Calculated distance to the site's neighbours, change in volume per atom and substitution energy for tin-doped crystals

The table below lists the distance to the site's neighbours, change in volume per atom and substitution energy of 14 tin-doped crystals, all calculated with PET-OMat-S in UPET 0.3.1.

```
crystal    crystal structure                                                                 defect  mean distance to neighbours (Å)  change in volume (%)  substitution energy (eV)
GeO2                    Pbcn                                             Sn-doped, cell of 24 atoms                            2.054                   3.7                     0.272
ScAl3N4                 Pmm2                                             Sn-doped, cell of 32 atoms                            2.076                   2.2                     3.375
ScAl2InN4                I-4                                             Sn-doped, cell of 32 atoms                            2.120                  -0.4                     0.401
AlGaIn2O6              P-6m2                                             Sn-doped, cell of 30 atoms                            2.141                   0.8                     0.805
MgZnAl4O8                 Cm                                             Sn-doped, cell of 28 atoms                            2.240                   4.9                     4.634
YSc4InN6                  Cm                                             Sn-doped, cell of 24 atoms                            2.302                   1.0                     5.150
AlBSb2                  P3m1                                             Sn-doped, cell of 36 atoms                            2.471                  -0.5                     0.034
Ga2InBP4                P3m1                                             Sn-doped, cell of 32 atoms                            2.499                   0.1                     0.210
Si7Ge3                   R3m                                             Sn-doped, cell of 30 atoms                            2.571                   1.6                     0.466
GaInCdSe4                I-4                                             Sn-doped, cell of 35 atoms                            2.605                   1.3                     0.897
AlGa4As5                 R3m                                             Sn-doped, cell of 30 atoms                            2.651                   2.0                     0.924
BaAlGe                 P-6m2  Sn-doped, +2.25% biaxial strain in the (0001) plane, cell of 24 atoms                            2.739                   0.1                    -0.112
AlMoSi                P3_212                                             Sn-doped, cell of 27 atoms                            2.762                   1.8                     1.341
Hf5Si3              P6_3/mcm                                             Sn-doped, cell of 48 atoms                            2.980                   1.1                     1.270
```

Comparing the change in volume per atom with the distance to the site's neighbours across the table, there is no clear pattern. Defect energies are for neutral defects, with atoms exchanged with the pure elements.